For 8 crystals of three elements, the elastic constant C11 and elastic constant C12 given here come from PBE calculations run in VASP.

| crystal | C11 (GPa) | C12 (GPa) |
|---|---|---|
| RbMnF3 (cubic perovskite) | 103 | 41.94 |
| Cs2BrCl (P4/mmm) | 30 | 5.16 |
| ScInNi2 (Heusler) | 163 | 96.59 |
| TaRuN (P4/nmm) | 519 | 249.86 |
| Cd3TeSe2 (P-3m1) | 84 | 41.42 |
| TiMoN (R3m) | 377 | 116.74 |
| Al3NiCu2 (P-3m1) | 238 | 94.72 |
| K5Sr2P3 (I4/mmm) | 36 | 17.60 |

The elastic constant C12 ranges from 5.16 GPa for Cs2BrCl to 249.86 GPa for TaRuN. In general, the elastic constant C11 is higher where the elastic constant C12 is higher. ScInNi2 and Al3NiCu2 go against this tendency: ScInNi2 has the higher elastic constant C12 (96.59 GPa against 94.72 GPa), yet its elastic constant C11 is lower (163 GPa against 238 GPa).